**Calculated work function and mean nearest-neighbour distance of films that contain tellurium**

Here we summarize r2SCAN calculations in the unnamed code of the work function and mean nearest-neighbour distance for 11 films that contain tellurium.

```
crystal         crystal structure                    film  work function (eV)  mean nearest-neighbour distance (Å)
NiTe(11-20)             NiAs type                   9.9 Å                 4.7                                2.540
Cu2SnTe3(100)                Imm2                   6.5 Å                 4.9                                2.565
RhTe2(10-10)            CdI2 type                  10.2 Å                 4.9                                2.589
InMo3Te3(0001)             P6_3/m                  11.5 Å                 4.7                                2.794
Zn2InTe3(001)                   –  9 Å, Zn at the surface                 4.4                                2.817
ZrGeTe(100)                P4/nmm                   5.8 Å                 4.3                                2.838
In2TeSe(110)               P4/mmm                  15.3 Å                 4.3                                2.935
InCd2Te3(001)                   –  9 Å, Cd at the surface                 4.4                                3.011
InTe(001)                       –  9 Å, In at the surface                 4.6                                3.091
PbTe(11-20)             NiAs type                   6.7 Å                 4.5                                3.182
ThSbTe(100)                P4/nmm                  10.9 Å                 4.1                                3.186
```

As a rule, the work function is smaller where the mean nearest-neighbour distance is larger, with some exceptions. Compare PbTe(11-20) and ZrGeTe(100). The mean nearest-neighbour distance is larger for PbTe(11-20) (3.182 Å against 2.838 Å), but the work function of PbTe(11-20) is larger (4.5 eV against 4.3 eV), contrary to the trend.